**Computed maximum atomic spin moment and gap between filled and empty levels of selected point defects in crystals that contain scandium**

For 8 point defects in crystals that contain scandium, the maximum atomic spin moment and gap between filled and empty levels were calculated with SIESTA at the PW91 level. The results are given in the table. Structural relaxation had been performed with PBE before the calculations reported here.

| crystal | crystal structure | defect | max. spin moment of an atom (μB) | gap between filled and empty levels (eV) |
|---|---|---|---|---|
| ScAlCl6 | R-3 | Hg-doped, cell of 32 atoms | 0.085 | 0.000 |
| ScInCdO4 | R3m | Cd vacancy, cell of 27 atoms | 0.486 | 0.000 |
| ScGaCu2O4 | P-3m1 | Ga vacancy, cell of 31 atoms | 0.278 | 0.000 |
| ScN | I4/mmm | N interstitial, −3% biaxial strain in the (001) plane, cell of 33 atoms | 0.260 | 0.000 |
| ScAlN2 | P3m1 | Cu interstitial, cell of 37 atoms | 0.247 | 0.111 |
| Sc2ZnGeO6 | R3 | 4.17% F | 0.340 | 0.133 |
| Sc2SeC | R3m | C vacancy, cell of 27 atoms | 0.505 | 0.138 |
| ScAlGaN3 | P3m1 | N interstitial, cell of 37 atoms | 0.577 | 0.576 |

The maximum atomic spin moment and the gap between filled and empty levels are found to rise together in most cases. The Cd vacancy in ScInCdO4 goes against this: its maximum atomic spin moment is larger than that of the Cu interstitial in ScAlN2 (0.486 μB against 0.247 μB), yet its gap between filled and empty levels is smaller (0.000 eV against 0.111 eV). The 3 crystals that contain aluminium have a mean gap between filled and empty levels of 0.229 eV, while the mean for the others is 0.054 eV.